# Results for films with (100) faces that contain ruthenium: work function and mean nearest-neighbour distance

Here the calculated work function and mean nearest-neighbour distance are shown for 8 films with (100) faces that contain ruthenium. The values come from PBEsol calculations carried out in VASP.

| crystal | crystal structure | film | work function (eV) | mean nearest-neighbour distance (Å) |
|---|---|---|---|---|
| Al4RuOs(100) | C2/m | 16.7 Å | 3.08 | 2.58 |
| Ta7Ru2W5(100) | – | 11 Å, Ru at the surface | 4.06 | 2.67 |
| RuP2(100) | Pnnm | 12.8 Å | 4.98 | 2.25 |
| Y3Ru(100) | Pnma | 10.8 Å | 2.83 | 2.74 |
| RuB2(100) | Pmmn | 4.3 Å | 4.97 | 1.86 |
| RuAs2(100) | Pnnm | 5.4 Å | 4.76 | 2.36 |
| RuS2(100) | Pnnm | 11.3 Å | 4.97 | 2.22 |
| NiRuSi2(100) | P2_1 | 13.7 Å | 4.46 | 2.34 |

At 4.98 eV, the work function of RuP2(100) is the largest in this set, while Y3Ru(100) has the smallest work function, 2.83 eV. In this table, a larger mean nearest-neighbour distance mostly goes along with a smaller work function. One exception is RuP2(100) compared with RuB2(100): its mean nearest-neighbour distance is larger, 2.25 Å against 1.86 Å, but its work function of 4.98 eV is larger than the 4.97 eV of RuB2(100).